Computed formation energy and net spin moment per atom for crystals that contain vanadium

Calculated with PBE in Quantum ESPRESSO 7.5, the formation energy and net spin moment per atom of 14 crystals that contain vanadium are summarized in the following table. Mean atomic masses were taken from the formulas and are not results of the calculations.

```
crystal	structure	formation energy (eV/atom)	net moment per atom (μB)	mean atomic mass (u)
VCrS4	I-4	-0.5165	0.50	39
NbV2MoO8	Pmmm	-2.2538	0.33	35
VPbSe3	P6_3/mmc	-0.4225	0.12	99
VCo4Si10	I4/mmm	-0.3655	0.02	38
Li2VAlO4	P2/m	-2.4508	0.25	19
VPd4Si	Pmmn	-0.3106	0.26	84
TaNbV2O8	C2/m	-2.5250	0.33	42
NbV2MoO8	Pm	-2.2886	0.33	35
YV3O6	R3	-2.5298	0.60	34
TiTa2VO8	Imm2	-2.7434	0.25	49
V6NiSi	Pm-3	-0.2869	0.23	49
TiVP4O14	P1	-2.3376	0.05	22
HfTi2VS8	P2	-1.0797	0.08	48
TiVO4	Pmc2_1	-2.7060	0.17	27
```

In the present data, formation energy and net spin moment per atom vary largely independently of each other. The net spin moment per atom ranges from 0.02 μB for VCo4Si10 to 0.60 μB for YV3O6.